**Table of bulk modulus, minimum optical phonon frequency and Poisson's ratio: crystals of space group Cm that contain oxygen**

The bulk modulus, minimum optical phonon frequency and Poisson's ratio of 9 crystals of space group Cm that contain oxygen were computed with SevenNet, using SevenNet-l3i5, and are shown in the following table.

```json
[
  {"crystal": "Mg2TiSiO6", "bulk modulus (GPa)": 90.8, "min. optical phonon at Γ (cm⁻¹)": 106.38, "Poisson's ratio": 0.265},
  {"crystal": "LuAlGa2O6", "bulk modulus (GPa)": 140.8, "min. optical phonon at Γ (cm⁻¹)": 76.29, "Poisson's ratio": 0.303},
  {"crystal": "Al2GaInO6", "bulk modulus (GPa)": 154.0, "min. optical phonon at Γ (cm⁻¹)": 101.82, "Poisson's ratio": 0.303},
  {"crystal": "Sc2SiGeO7", "bulk modulus (GPa)": 147.2, "min. optical phonon at Γ (cm⁻¹)": 89.42, "Poisson's ratio": 0.322},
  {"crystal": "Y2SiGeO7", "bulk modulus (GPa)": 128.7, "min. optical phonon at Γ (cm⁻¹)": 91.53, "Poisson's ratio": 0.326},
  {"crystal": "La2SiGeO7", "bulk modulus (GPa)": 107.0, "min. optical phonon at Γ (cm⁻¹)": 58.91, "Poisson's ratio": 0.358},
  {"crystal": "Zn4CdCuO6", "bulk modulus (GPa)": 115.4, "min. optical phonon at Γ (cm⁻¹)": 55.87, "Poisson's ratio": 0.393},
  {"crystal": "Zn4CdGeO6", "bulk modulus (GPa)": 100.0, "min. optical phonon at Γ (cm⁻¹)": 53.27, "Poisson's ratio": 0.395},
  {"crystal": "Cd2HgO3", "bulk modulus (GPa)": 82.0, "min. optical phonon at Γ (cm⁻¹)": 30.99, "Poisson's ratio": 0.416}
]
```

Of the crystals in the table, Mg2TiSiO6 has the highest minimum optical phonon frequency (106.38 cm⁻¹) and Cd2HgO3 the lowest (30.99 cm⁻¹). In most cases, the crystals with a higher minimum optical phonon frequency are those with a lower Poisson's ratio. The tendency does not hold for Y2SiGeO7 and LuAlGa2O6. With 91.53 cm⁻¹ against 76.29 cm⁻¹, Y2SiGeO7 has the higher minimum optical phonon frequency, but with 0.326 against 0.303, its Poisson's ratio is higher. Averaged over the 3 crystals that contain cadmium, the minimum optical phonon frequency is 46.71 cm⁻¹. The remaining crystals give a mean of 87.39 cm⁻¹. The series Sc2SiGeO7 89.42 cm⁻¹, Y2SiGeO7 91.53 cm⁻¹, La2SiGeO7 58.91 cm⁻¹ replaces one element by the next heavier member of its group each time. The minimum optical phonon frequency goes up at some steps and down at others.